For 7 crystals of three elements we calculated the density, formation energy and volume per atom with HSE06 in the unnamed code, and the table collects the results. We didn't compute the mean atomic mass. It is set by the formula of each crystal.

| crystal | mean atomic mass (u) | density (g/cm³) | formation energy (eV/atom) | volume per atom (Å³) |
|---|---|---|---|---|
| Ni3Pd3C2 (C2) | 65 | 9.52 | 0.1352 | 11.32 |
| SrGa2Ag3 (P6/mmm) | 92 | 7.13 | −0.2399 | 21.36 |
| V12Al3Sn (Fm-3) | 51 | 6.05 | −0.1710 | 13.92 |
| VNi4Mo (Pmmm) | 64 | 9.21 | −0.0351 | 11.46 |
| NbAl6Mo (P4/mmm) | 44 | 4.77 | −0.4087 | 15.26 |
| Ni5PdC2 (C2) | 53 | 8.65 | 0.1370 | 10.17 |
| BaMgAl3 (I-4m2) | 49 | 3.22 | −0.2360 | 25.05 |

Of all the crystals here, Ni5PdC2 has the highest formation energy, at 0.1370 eV/atom, and NbAl6Mo has the lowest, at −0.4087 eV/atom. As a rough pattern, crystals with a larger volume per atom tend to have a lower formation energy, though not every pair follows it. BaMgAl3 and NbAl6Mo go against the trend. BaMgAl3 has the larger volume per atom of the two (25.05 Å³ versus 15.26 Å³), but its formation energy of −0.2360 eV/atom is higher than the −0.4087 eV/atom we get for NbAl6Mo. Group the crystals into those that contain nickel, 3 of them, and the others. The mean formation energy is 0.0790 eV/atom for the first group and −0.2639 eV/atom for the second.